This table covers 10 crystals that contain tellurium. Listed are elastic constant C44, elastic constant C33 and elastic constant C11, calculated at the vdW-DF-cx level with SIESTA 5.4.2.

| crystal | C44 (GPa) | C33 (GPa) | C11 (GPa) |
|---|---|---|---|
| GeTe (R3m) | 55 | 75.0 | 109.26 |
| Sb2Te3 (R-3m) | 42 | 64.0 | 86.38 |
| PtTe2 (CdI2 type) | 38 | 59.1 | 153.59 |
| GaAgTe2 (P-4m2) | 26 | 82.1 | 75.61 |
| HfTe2 (CdI2 type) | 21 | 48.7 | 89.41 |
| In2CdTe4 (I-4) | 18 | 34.6 | 38.02 |
| KNaAl2Te4 (I422) | 16 | 72.5 | 36.53 |
| GaInTe2 (P-6m2) | 12 | 41.7 | 66.24 |
| Ga3InTe2Se2 (P3m1) | 7 | 30.6 | 73.73 |
| SnTe2 (R-3m) | 5 | 78.0 | 61.32 |

Elastic constant C11 generally follows elastic constant C44: crystals whose elastic constant C44 is higher mostly have a higher elastic constant C11. The tendency does not hold for In2CdTe4 and Ga3InTe2Se2. With elastic constant C44 values of 18 GPa and 7 GPa, the elastic constant C11 of In2CdTe4 is lower: 38.02 GPa against 73.73 GPa. The same deviation appears for KNaAl2Te4 and SnTe2. With 16 GPa against 5 GPa, the elastic constant C44 of KNaAl2Te4 is higher. Its elastic constant C11, 36.53 GPa, is nevertheless lower than that of SnTe2, 61.32 GPa. Values of elastic constant C44 range from 5 GPa for SnTe2 to 55 GPa for GeTe. The 3 crystals that contain indium have a mean elastic constant C44 of 12 GPa. The others average 29 GPa.